For each of 12 point defects in crystals that contain silicon, the table gives the maximum atomic spin moment and maximum gap near the Fermi level as calculated with PBEsol+D3(BJ) in SIESTA. The atomic positions and cell shapes come from an earlier relaxation with PBEsol.

| crystal | crystal structure | defect | max. spin moment of an atom (μB) | max. gap near the Fermi level (eV) |
|---|---|---|---|---|
| Si3N4 | P6_3/m | N vacancy (site 1 of 2), cell of 41 atoms | 0.208 | 2.289 |
| Si2CO6 | C2 | 25% B | 0.211 | 6.079 |
| ZnCdSiO4 | I2_12_12_1 | N-doped, cell of 28 atoms | 0.707 | 0.907 |
| Zn4SiSnO8 | I-4 | Zn vacancy, cell of 27 atoms | 0.310 | 1.910 |
| SiGeO4 | C2 | N-doped, cell of 36 atoms | 0.706 | 2.348 |
| Si5GeN8 | I-4 | N vacancy (next to 1 Ge and 2 Si), cell of 27 atoms | 0.314 | 1.211 |
| NaAlSi2O6 | C2/c | Si vacancy, cell of 39 atoms | 1.139 | 4.061 |
| Mg2SiGeN4 | P2_1 | Mg vacancy (site 2 of 2), cell of 31 atoms | 0.389 | 2.890 |
| SiO2 | C2/c | B-doped, cell of 24 atoms | 0.222 | 5.512 |
| Si2GeN4 | Pm | Ge vacancy (site 2 of 2), cell of 27 atoms | 0.926 | 3.120 |
| Si3Ge3N8 | R3 | C-doped, cell of 28 atoms | 0.663 | 1.980 |
| ZnSiAs2 | I-42d | As vacancy, cell of 31 atoms | 0.199 | 0.414 |

Within this set, the maximum gap near the Fermi level gives no useful indication of the maximum atomic spin moment. The Si vacancy in NaAlSi2O6 has the largest maximum atomic spin moment in the table, 1.139 μB. The smallest is that of the As vacancy in ZnSiAs2, 0.199 μB.